The change in volume per atom and distance to the site's neighbours of 9 point defects in crystals that contain tellurium were calculated with LDA, using VASP, and are collected in the table.

```
crystal	crystal structure	defect	change in volume (%)	mean distance to neighbours (Å)
PbTe	rock salt	25% Sb	-2.13	3.1751
Pb2Bi2Te5	P-3m1	25% Ga	-3.29	2.7760
MgCdTe2	P4/mmm	V-doped, cell of 32 atoms	-1.20	2.7752
Cd3TeS2	P3m1	Bi-doped, −3% biaxial strain in the (0001) plane, cell of 24 atoms	0.88	2.7675
Cd5Te4S	R3m	25% Sb	-1.15	2.7612
GaInAg2Te4	I-4	Cd-doped, cell of 32 atoms	0.70	2.7552
Cd2TeSe	P-4m2	12.5% Sb	-0.21	2.7022
Zn5TeSe4	R3m	20% Al	2.75	2.4464
Li5ScTeN2	P4/mmm	Ge-doped, cell of 36 atoms	0.46	1.8707
```

- The largest change in volume per atom belongs to Zn5TeSe4 with 20% Al (2.75 %) and the smallest to Pb2Bi2Te5 with 25% Ga (−3.29 %).
- Where the distance to the site's neighbours is larger, the change in volume per atom is mostly smaller.
- The tendency does not hold for Bi-doped Cd3TeS2 and Cd2TeSe with 12.5% Sb. Although Bi-doped Cd3TeS2 has the larger distance to the site's neighbours of the two (2.7675 Å, 2.7022 Å), its change in volume per atom of 0.88 % is larger than the −0.21 % of Cd2TeSe with 12.5% Sb.
- A similar distance to the site's neighbours need not mean a similar change in volume per atom: Pb2Bi2Te5 with 25% Ga and Bi-doped Cd3TeS2 have distances to the site's neighbours of 2.7760 Å and 2.7675 Å but changes in volume per atom of −3.29 % and 0.88 %.